**Crystals of space group C2/m: maximum atomic spin moments**

Calculated maximum atomic spin moments of 10 crystals of space group C2/m are given below. Method: LDA. Program: SIESTA. Geometry relaxation was done separately, with r2SCAN. Mean atomic masses are taken from the formulas, not from the calculations.

| crystal | mean atomic mass (u) | max. spin moment of an atom (μB) |
|---|---|---|
| BaSrCo4O6 | 46 | 1.45 |
| V3MoO8 | 31 | 1.16 |
| Sr4MnPdO6 | 51 | 3.21 |
| CoW7 | 168 | 1.12 |
| ZrTi2VN4 | 37 | 0.67 |
| FeRuBi2O6 | 67 | 3.19 |
| Ni4Pd | 68 | 0.67 |
| Ti3Cr2N5 | 32 | 2.10 |
| In3WMo2O12 | 51 | 0.75 |
| NaNiO2 | 28 | 0.69 |

In this table, mean atomic mass does not follow maximum atomic spin moment in any clear way.